Results for crystals of three elements: effective hole mass, formation energy and effective electron mass

The following 13 crystals of three elements were calculated with PBE in CP2K 2026.2, and the table gives their effective hole mass, formation energy and effective electron mass.

| crystal | structure | hole mass (mₑ) | formation energy (eV/atom) | electron mass (mₑ) |
|---|---|---|---|---|
| HfTiO4 | C2/m | 3.09 | −3.29 | 3.23 |
| LuNbO4 | Pmc2_1 | 3.56 | −3.00 | 2.97 |
| ZrCoAs | half-Heusler | 1.23 | −0.83 | 2.44 |
| Rb2Pd3Se4 | Fddd | 1.80 | −0.71 | 0.81 |
| CaTiO3 | cubic perovskite | 1.17 | −3.08 | 0.55 |
| TiSi3C4 | P3m1 | 0.60 | −0.17 | 0.44 |
| Sn2TeS3 | C2 | 1.13 | −0.24 | 0.36 |
| YAlN2 | P3m1 | 1.88 | −1.24 | 0.25 |
| Ga4SnO8 | C2/m | 2.91 | −1.72 | 0.23 |
| AlGaSe3 | Cc | 1.18 | −0.73 | 0.19 |
| Al3SbAs2 | C222_1 | 0.20 | −0.38 | 0.11 |
| Al5Sb2As3 | R3m | 0.21 | −0.32 | 0.09 |
| Ga4InP5 | Imm2 | 0.19 | −0.40 | 0.08 |

A larger effective hole mass mostly goes with a larger effective electron mass in this set. A counterexample is Ga4SnO8 against CaTiO3: its effective hole mass is larger (2.91 mₑ against 1.17 mₑ), but its effective electron mass of 0.23 mₑ is smaller than the 0.55 mₑ of CaTiO3. The largest effective electron mass in the table belongs to HfTiO4 (3.23 mₑ), the smallest to Ga4InP5 (0.08 mₑ).